The gap between filled and empty levels, change in volume per atom and distance to the site's neighbours in this table belong to 11 point defects in crystals that contain sulfur and result from calculations with HSE06 in VASP 6.6.1.

| crystal | crystal structure | defect | gap between filled and empty levels (eV) | change in volume (%) | mean distance to neighbours (Å) |
|---|---|---|---|---|---|
| CdS | zinc blende | 3.7% I | 0.00 | 2.07 | 2.97 |
| Cd4Te3S | Pmm2 | Br-doped, cell of 32 atoms | 0.00 | 2.79 | 2.96 |
| RhSbS | P2_13 | 25% Cl | 0.00 | 2.73 | 2.58 |
| ZnHgSeS | Cm | 25% Au, −3% biaxial strain in the (10-10) plane | 0.00 | 1.41 | 2.53 |
| SnS | Pnma | Zr-doped, cell of 32 atoms | 0.00 | -1.14 | 2.50 |
| HgS | zinc blende | 12.5% Pb | 0.21 | 4.75 | 2.78 |
| AlAgS2 | I-42d | Sb-doped, cell of 32 atoms | 0.86 | 2.38 | 2.66 |
| CuCSN | R3m | Te-doped, cell of 32 atoms | 3.19 | 4.27 | 2.02 |
| AgCSN | Pnnm | 25% Se | 3.27 | 3.01 | 1.81 |
| Mg2AlAgS4 | I-42m | Fe-doped, cell of 64 atoms | 3.35 | -0.29 | 2.39 |
| SiS2 | I-42d | Sn-doped, cell of 48 atoms | 4.00 | 1.85 | 2.39 |

As the distance to the site's neighbours rises, the gap between filled and empty levels tends to fall. HgS with 12.5% Pb and ZnHgSeS with 25% Au go against the tendency. The distance to the site's neighbours of HgS with 12.5% Pb is larger (2.78 Å, compared with 2.53 Å), and still its gap between filled and empty levels is larger: 0.21 eV compared with 0.00 eV. Sb-doped AlAgS2 and Zr-doped SnS also break the trend: Sb-doped AlAgS2 has the larger distance to the site's neighbours (2.66 Å against 2.50 Å), yet its gap between filled and empty levels is larger (0.86 eV against 0.00 eV). The 3 crystals that contain silver have a mean gap between filled and empty levels of 2.49 eV. The others average 0.93 eV.